# Computed net spin moment per atom, volume per atom and formation energy for a set of crystals that contain gadolinium

The table below lists the net spin moment per atom, volume per atom and formation energy of 12 crystals that contain gadolinium, calculated with PBE+U in VASP.

| crystal | structure | net moment per atom (μB) | volume per atom (Å³) | formation energy (eV/atom) |
|---|---|---|---|---|
| Gd2Fe17C3 | R-3m | 0.93 | 12.27 | -0.067 |
| GdV2Fe10 | Immm | 0.75 | 12.98 | -0.062 |
| Gd2Fe15Cu2 | R-3m | 0.82 | 13.33 | 0.038 |
| Ca2GdTaO6 | P2_1/c | 0.70 | 13.63 | -3.579 |
| GdAsO4 | I4_1/amd | 1.17 | 14.09 | -2.805 |
| Gd3NbO7 | C222_1 | 1.91 | 14.27 | -3.682 |
| Gd3WBr3O6 | P6_3/m | 1.62 | 16.64 | -2.909 |
| Ba2GdBiO6 | Fm-3m | 0.70 | 16.83 | -2.802 |
| Gd3Ir6Si2Ge | P6_3/mmc | 1.77 | 17.46 | -0.846 |
| Gd4Ga6NiSi6 | Im-3m | 0.00 | 18.29 | -0.389 |
| GdMn3Pb2 | P6/mmm | 0.75 | 21.64 | 0.260 |
| Gd2AlRu | P6_3cm | 3.68 | 22.80 | -0.362 |

The formation energy does not appear to follow the net spin moment per atom in any consistent way here. In terms of formation energy, the extremes are GdMn3Pb2 (0.260 eV/atom) and Gd3NbO7 (-3.682 eV/atom). Averaged over the 5 crystals that contain oxygen, the formation energy is -3.155 eV/atom. The remaining crystals average -0.204 eV/atom.